For 10 point defects in crystals that contain gallium, we calculate the maximum shift of a host atom and outward shift of the neighbours with PBEsol, running the calculations in VASP 6.6.1, and collect the results in the table below.

```
crystal      crystal structure                                               defect  max. shift of a host atom (Å)  mean outward shift of neighbours (Å)
Al3Ga2InP6                  Cm    In-on-Ga antisite (site 2 of 2), cell of 36 atoms                            0.2                                 0.140
ZnAlGaO4                  Imma                  Zn-on-Al antisite, cell of 28 atoms                            0.1                                 0.109
Ga7Pd3                   Im-3m           Ga vacancy (4-fold site), cell of 39 atoms                            0.2                                 0.055
Ga5Pd                   I4/mcm                  Ga-on-Pd antisite, cell of 24 atoms                            0.1                                 0.053
GaAl3N4                  Pm-3m  N vacancy (next to 4 Al and 2 Ga), cell of 31 atoms                            0.2                                 0.004
GaIn5As5P                 P3m1    As-on-In antisite (site 5 of 5), cell of 36 atoms                            0.0                                -0.023
Al4Ga4AsP7                P3m1            P vacancy (site 3 of 7), cell of 47 atoms                            0.4                                -0.224
Al2Ga2InAs5                R3m           Al vacancy (site 1 of 2), cell of 29 atoms                            0.3                                -0.225
GaAlSb2                     Pm           Ga vacancy (site 1 of 3), cell of 23 atoms                            0.3                                -0.269
Al3Ga2Sb4As                R3m           Al vacancy (site 1 of 3), cell of 29 atoms                            0.4                                -0.388
```

Where the outward shift of the neighbours is larger, the maximum shift of a host atom tends to be smaller. Compare the In-on-Ga antisite in Al3Ga2InP6 with the As-on-In antisite in GaIn5As5P. The outward shift of the neighbours is larger for the In-on-Ga antisite in Al3Ga2InP6, 0.140 Å against -0.023 Å, and still the maximum shift of a host atom of the In-on-Ga antisite in Al3Ga2InP6 is larger: 0.2 Å against 0.0 Å. The largest outward shift of the neighbours belongs to the In-on-Ga antisite in Al3Ga2InP6 (0.140 Å) and the smallest to the Al vacancy in Al3Ga2Sb4As (-0.388 Å).